Minimum direct gaps of crystals of two elements

Take 16 crystals of two elements. Their minimum direct gaps, as listed below, were obtained from mBJ calculations in VASP. Before these calculations, the crystal structures had been relaxed. The method for that was PBEsol. The mean atomic mass is not a calculated result. It follows directly from the formula.

<table>
<tr><th>crystal</th><th>structure</th><th>minimum direct gap (eV)</th><th>mean atomic mass (u)</th></tr>
<tr><td>Cu2O</td><td>R-3m</td><td>1.342</td><td>47.70</td></tr>
<tr><td>SiO2</td><td>P6_322</td><td>8.954</td><td>20.03</td></tr>
<tr><td>CO2</td><td>P6_222</td><td>7.979</td><td>14.67</td></tr>
<tr><td>CdS</td><td>P6_3mc</td><td>2.687</td><td>72.23</td></tr>
<tr><td>CO2</td><td>P4_12_12</td><td>9.019</td><td>14.67</td></tr>
<tr><td>SbO2</td><td>C2/c</td><td>3.044</td><td>51.25</td></tr>
<tr><td>Y2O3</td><td>P-3m1</td><td>6.162</td><td>45.16</td></tr>
<tr><td>GeO2</td><td>P4_12_12</td><td>6.059</td><td>34.88</td></tr>
<tr><td>InSe</td><td>Pnnm</td><td>1.710</td><td>96.90</td></tr>
<tr><td>BAs</td><td>zinc blende</td><td>3.791</td><td>42.87</td></tr>
<tr><td>ZrO2</td><td>Pca2_1</td><td>4.947</td><td>41.07</td></tr>
<tr><td>AlN</td><td>WC type</td><td>2.889</td><td>20.49</td></tr>
<tr><td>HfO2</td><td>rutile</td><td>5.686</td><td>70.16</td></tr>
<tr><td>Si2Ge</td><td>P3m1</td><td>1.891</td><td>42.93</td></tr>
<tr><td>LiI</td><td>rock salt</td><td>5.775</td><td>66.92</td></tr>
<tr><td>AlSb</td><td>wurtzite</td><td>1.560</td><td>74.37</td></tr>
</table>

Now compare the minimum direct gap with the mean atomic mass. Crystals whose minimum direct gap is larger mostly have a lower mean atomic mass. This is a tendency, not a strict rule. Compare Y2O3 with AlN. The minimum direct gap is 6.162 eV for Y2O3 and 2.889 eV for AlN. The mean atomic mass is 45.16 u for Y2O3 and 20.49 u for AlN. So here the trend breaks, since the mean atomic mass of Y2O3 is higher. One more exception involves HfO2 and Si2Ge. On minimum direct gap, HfO2 is ahead with the larger value: 5.686 eV against 1.891 eV. On mean atomic mass, though, HfO2 comes out higher: 70.16 u against 42.93 u. In the table, CO2 (P4_12_12) has the largest minimum direct gap. That value is 9.019 eV. At the other end sits Cu2O, with 1.342 eV. Now split the table. 9 crystals contain oxygen. Their mean minimum direct gap is 5.910 eV. The others average 2.900 eV.